Calculated values of degree of spin polarisation near the Fermi level, density of states near the Fermi level and net spin moment per atom for a set of crystals of three elements

We ran LDA+U calculations in GPAW for 8 crystals of three elements, and the table shows the resulting degree of spin polarisation near the Fermi level, density of states near the Fermi level and net spin moment per atom. The structures used here were relaxed beforehand with PBEsol. No calculation was needed for the mean atomic mass, because it is set by the formula of each crystal.

```
crystal         structure  mean atomic mass (u)  degree of spin polarisation (%)  DOS within 0.2 eV of the Fermi level (states/eV per atom)  net moment per atom (μB)
VTeF2              P4/mmm                 54.13                                2                                                      0.344                       0.5
V2TeO2             I4_1md                 52.30                               71                                                      0.357                       0.8
InRuF4              P-43m                 48.65                               85                                                      0.984                       0.6
MnInF4              P-43m                 40.96                               45                                                      0.307                       0.7
CrInF4              P-43m                 40.47                              100                                                      0.953                       0.5
SrCoO3   cubic perovskite                 38.91                               62                                                      0.554                       0.6
TiVO4               I-4m2                 27.13                              100                                                      0.537                       0.2
MgFeO3                R-3                 25.63                              100                                                      0.314                       0.8
```

On the whole, degree of spin polarisation near the Fermi level and mean atomic mass move in opposite directions here: a higher degree of spin polarisation near the Fermi level usually comes with a lower mean atomic mass. One exception is V2TeO2. Its degree of spin polarisation near the Fermi level is higher than that of MnInF4 (71 % against 45 %), yet its mean atomic mass is higher (52.30 u against 40.96 u). InRuF4 likewise does not follow the tendency when set against SrCoO3. With 85 %, its degree of spin polarisation near the Fermi level is higher than the 62 % of SrCoO3, while its mean atomic mass is higher, at 48.65 u compared with 38.91 u.